Calculations with MACE-MPA-0 in MACE 0.3.16 gave the density, mean nearest-neighbour distance and formation energy of 7 crystals that contain platinum, which are listed here. The mean atomic mass is not a calculated result but follows from the formula.

| crystal | density (g/cm³) | mean atomic mass (u) | mean nearest-neighbour distance (Å) | formation energy (eV/atom) |
|---|---|---|---|---|
| Fe2CoPtB2 (Fmm2) | 10.9 | 64.6 | 2.18 | -0.206 |
| Cs2PtC2 (P-3m1) | 5.4 | 97.0 | 2.26 | -0.131 |
| PtSe (P4_2/mmc) | 10.2 | 137.0 | 2.47 | -0.289 |
| Al4Ni3Pt (Cmmm) | 7.8 | 59.9 | 2.52 | -0.723 |
| Hf4NiPt3Ge4 (R3m) | 12.1 | 137.4 | 2.60 | -0.899 |
| MnGaFePt (F-43m) | 11.3 | 93.9 | 2.62 | -0.303 |
| Al4Pt2W3 (C222) | 12.8 | 116.6 | 2.65 | -0.131 |

In most cases, a higher density goes with a larger mean nearest-neighbour distance. Fe2CoPtB2 and Al4Ni3Pt run against this tendency: Fe2CoPtB2 has the higher density (10.9 g/cm³ against 7.8 g/cm³), yet its mean nearest-neighbour distance is smaller (2.18 Å against 2.52 Å). The density ranges from 5.4 g/cm³ for Cs2PtC2 to 12.8 g/cm³ for Al4Pt2W3.